## A comparison of density, band gap and lattice parameter a in crystals of space group P3m1

The table gives calculated values of the density, band gap and lattice parameter a for 16 crystals of space group P3m1. The calculations were done in VASP 6.6.1 with PBE+D3.

```
crystal	density (g/cm³)	band gap (eV)	a (Å)
GaBP2	3.8	0.321	3.5008
Ga6PN5	5.6	0.000	3.2937
In6PN5	6.3	0.000	3.6405
Ga4In2SbAs5	5.3	0.000	4.1853
SiSn3	5.0	0.000	4.4648
Ga4Te3Se	5.2	0.312	4.0480
Al6PN5	3.1	0.000	3.2066
AlGaAsN	4.6	0.000	3.5896
Ga2AsN	5.6	0.000	3.5971
Ga2PN	4.8	0.000	3.5266
In3SbAsP	5.3	0.000	4.3919
Ga2SbN	5.9	0.000	3.6645
Ga3SbAsP	5.0	0.000	4.0914
GaInSb2	5.5	0.000	4.4944
Al4TeSe2S	3.4	0.863	3.7978
MgZnTe2	4.7	1.439	4.4117
```

GaInSb2 has the largest lattice parameter a in the table (4.4944 Å), while the smallest lattice parameter a belongs to Al6PN5 (3.2066 Å). In this table, there is no clear relation between the density and the lattice parameter a. The series Al6PN5 3.2066 Å, Ga6PN5 3.2937 Å, In6PN5 3.6405 Å changes only one element, which moves down a group of the periodic table. The lattice parameter a increases at each step.

The calculations describe the crystals as they would be, but they do not show whether all of them can be made. Some exist only on paper.